The table below lists the electron affinity, minimum direct gap and ionisation energy of 7 films that contain aluminium. I calculated all values with PBE+D3(BJ) in CP2K. The crystal structures come from an earlier relaxation with PBEsol.

```
crystal         crystal structure    film  electron affinity (eV)  minimum direct gap (eV)  ionisation energy (eV)
AlBPN(010)                     Cm   7.7 Å                   4.045                     0.57                    4.48
Al2O3(100)                   C2/m  22.9 Å                   2.539                     4.71                    6.99
AlGa2P3(100)                I-4m2   5.8 Å                   5.106                     0.67                    5.52
AlInO3(100)                  C2/m   6.3 Å                   4.188                     2.67                    6.80
AlGaB2N4(010)                  Cm   7.1 Å                   3.175                     2.13                    5.30
Al4InP5(11-20)                R3m   7.8 Å                   4.419                     1.59                    5.83
Na3AlGeSe(010)               Ima2  13.8 Å                   2.207                     0.69                    2.68
```

A higher ionisation energy tends to come with a larger minimum direct gap here, although the pattern is not strict. There are exceptions, such as AlBPN(010) and Na3AlGeSe(010): AlBPN(010) has the higher ionisation energy (4.48 eV against 2.68 eV), yet its minimum direct gap is smaller (0.57 eV against 0.69 eV).